**Effective hole mass and band gap of crystals that contain molybdenum**

Calculated values only: effective hole mass and band gap of 13 crystals that contain molybdenum, obtained with VASP at the r2SCAN level. Structures used here were first relaxed at the PBE+D3(BJ) level. Unlike the other columns, the mean atomic mass needs no calculation, only the formula. These calculations say nothing about whether every crystal here can be made. Several may exist only on paper.

| crystal | structure | hole mass (mₑ) | band gap (eV) | mean atomic mass (u) |
|---|---|---|---|---|
| W2Mo2SeS7 | Pm | 0.66 | 0.9 | 71.9 |
| WMoSe2S2 | Cm | 0.73 | 0.9 | 83.6 |
| WMo3S8 | Imm2 | 0.67 | 0.9 | 60.7 |
| WMoO4 | Cm | 0.49 | 0.9 | 57.3 |
| WMoSe4 | Pmma | 0.84 | 0.9 | 99.3 |
| MoSe2 | R3m | 0.83 | 0.8 | 84.6 |
| Mo4SeS7 | Cm | 0.70 | 0.8 | 57.3 |
| MoTeSe | R3m | 0.97 | 0.7 | 100.8 |
| MoTeSe | P6_3mc | 0.99 | 0.7 | 100.8 |
| Mo4TeSe2S5 | Pm | 0.85 | 0.6 | 69.1 |
| Mo2TeSe3 | P-3m1 | 1.46 | 0.3 | 92.7 |
| Mo2TeSe3 | P-6m2 | 1.04 | 0.3 | 92.7 |
| Mo4Te3S5 | Pm | 0.84 | 0.3 | 77.2 |

The effective hole mass ranges from 0.49 mₑ for WMoO4 to 1.46 mₑ for Mo2TeSe3 (P-3m1). Crystals with a larger band gap mostly have a smaller effective hole mass, though not in every case.

Not every pair fits. WMoSe4 has 0.9 eV for the band gap and Mo4SeS7 has 0.8 eV, but the effective hole mass of WMoSe4 (0.84 mₑ) is larger than that of Mo4SeS7 (0.70 mₑ). Averaged over the 6 crystals that contain tellurium, the effective hole mass is 1.02 mₑ, against 0.70 mₑ for the rest.